Below are the band gap, mean nearest-neighbour distance and electron affinity of 10 films that contain cadmium. All values come from PBEsol calculations run in Quantum ESPRESSO 7.5.

\begin{tabular}{lrrrrr}
\hline
crystal & crystal structure & film & band gap (eV) & mean nearest-neighbour distance (Å) & electron affinity (eV) \\
\hline
HgCdTe2(110) & Pmc2\_1 & 11.9 Å & 0.745 & 2.7745 & 4.32 \\
CdSe2O5(001) & C2/c & 13.1 Å & 3.132 & 1.7714 & 3.51 \\
Cd5Te2SeS2(11-20) & R3m & 8.7 Å & 1.351 & 2.5929 & 4.19 \\
Cd3Hg2Te5(100) & I-4m2 & 6.9 Å & 1.031 & 2.7787 & 4.02 \\
ZnCd3Se4(010) & Cm & 8.4 Å & 1.628 & 2.5021 & 4.20 \\
CdS(11-20) & wurtzite & 8.3 Å & 1.838 & 2.4688 & 4.28 \\
Cd2Hg2Te3Se(11-20) & P3m1 & 4.5 Å & 1.767 & 2.6741 & 3.62 \\
ZnCd4Se2S3(100) & Imm2 & 4.1 Å & 2.123 & 2.3998 & 3.80 \\
CaCdF4(100) & C2/m & 6.2 Å & 4.396 & 2.3164 & 3.65 \\
Cd5Se4S(100) & Immm & 3.9 Å & 1.512 & 2.5522 & 4.07 \\
\hline
\end{tabular}

Cd3Hg2Te5(100) has the largest mean nearest-neighbour distance, 2.7787 Å, while CdSe2O5(001) has the smallest, 1.7714 Å. Where the band gap is larger, the mean nearest-neighbour distance is mostly smaller. Cd2Hg2Te3Se(11-20) departs from this pattern relative to Cd5Se4S(100). Its band gap is larger, 1.767 eV against 1.512 eV, while its mean nearest-neighbour distance is larger, 2.6741 Å against 2.5522 Å.